# Lattice parameter c, mean nearest-neighbour distance and formation energy of crystals of space group I-42d

Listed below are 7 crystals of space group I-42d together with their lattice parameter c, mean nearest-neighbour distance and formation energy, each obtained from a PBE+D3(BJ) calculation in VASP.

```json
[
  {"crystal": "AlCuO2", "c (Å)": 8.492, "mean nearest-neighbour distance (Å)": 1.8582, "formation energy (eV/atom)": -1.901},
  {"crystal": "AlCuSe2", "c (Å)": 11.012, "mean nearest-neighbour distance (Å)": 2.4038, "formation energy (eV/atom)": -0.574},
  {"crystal": "SiS2", "c (Å)": 8.773, "mean nearest-neighbour distance (Å)": 2.1406, "formation energy (eV/atom)": -0.742},
  {"crystal": "GeS2", "c (Å)": 9.294, "mean nearest-neighbour distance (Å)": 2.2381, "formation energy (eV/atom)": -0.420},
  {"crystal": "CdSnSb2", "c (Å)": 12.921, "mean nearest-neighbour distance (Å)": 2.8160, "formation energy (eV/atom)": 0.037},
  {"crystal": "SnS2", "c (Å)": 10.483, "mean nearest-neighbour distance (Å)": 2.4217, "formation energy (eV/atom)": -0.416},
  {"crystal": "SiSe2", "c (Å)": 9.270, "mean nearest-neighbour distance (Å)": 2.2981, "formation energy (eV/atom)": -0.397}
]
```

As a rule, though not without exceptions, the crystals with a larger mean nearest-neighbour distance are also those with a larger lattice parameter c. One departure from the trend involves SnS2 and AlCuSe2. The mean nearest-neighbour distance is 2.4217 Å for SnS2 and 2.4038 Å for AlCuSe2, whereas the lattice parameter c is 10.483 Å and 11.012 Å respectively, so the lattice parameter c of SnS2 is smaller despite its larger mean nearest-neighbour distance. The lattice parameter c ranges from 8.492 Å for AlCuO2 up to 12.921 Å for CdSnSb2. In the series SiS2 8.773 Å, GeS2 9.294 Å, SnS2 10.483 Å, where one element is swapped for the next one down its group, every step brings a rise in the lattice parameter c.